Survey of surface energy, mean nearest-neighbour distance and band gap in films that contain calcium

Here are 8 films that contain calcium with their surface energy, mean nearest-neighbour distance and band gap. Every value was computed with PBE, and the runs were done in VASP.

<table>
<tr><th>crystal</th><th>crystal structure</th><th>film</th><th>surface energy (J/m²)</th><th>mean nearest-neighbour distance (Å)</th><th>band gap (eV)</th></tr>
<tr><td>CaSn(100)</td><td>Cmcm</td><td>7.2 Å</td><td>0.8</td><td>3.063</td><td>0.00</td></tr>
<tr><td>CaF2(010)</td><td>Pmc2_1</td><td>8.3 Å</td><td>0.6</td><td>2.242</td><td>5.68</td></tr>
<tr><td>CaMg(100)</td><td>Cmmm</td><td>7.8 Å</td><td>0.6</td><td>3.265</td><td>0.00</td></tr>
<tr><td>CaLiMg2(110)</td><td>P4/mmm</td><td>10.2 Å</td><td>0.6</td><td>3.101</td><td>0.00</td></tr>
<tr><td>Ca4TeCI2(010)</td><td>C2/m</td><td>10.4 Å</td><td>0.4</td><td>2.693</td><td>0.56</td></tr>
<tr><td>CaZn2Sb2(11-20)</td><td>P-3m1</td><td>4.5 Å</td><td>0.4</td><td>2.760</td><td>1.28</td></tr>
<tr><td>CaLi2Si(110)</td><td>P4/mmm</td><td>10.0 Å</td><td>0.4</td><td>2.717</td><td>0.00</td></tr>
<tr><td>CaMg2Sn2S5(100)</td><td>I4/mmm</td><td>8.0 Å</td><td>0.3</td><td>2.591</td><td>1.44</td></tr>
</table>

There is a general tendency for a larger band gap to come with a smaller mean nearest-neighbour distance, with some exceptions. Not every crystal fits, though. CaZn2Sb2(11-20) has a band gap of 1.28 eV against 0.56 eV for Ca4TeCI2(010), but its mean nearest-neighbour distance, at 2.760 Å, is larger than the 2.693 Å of Ca4TeCI2(010).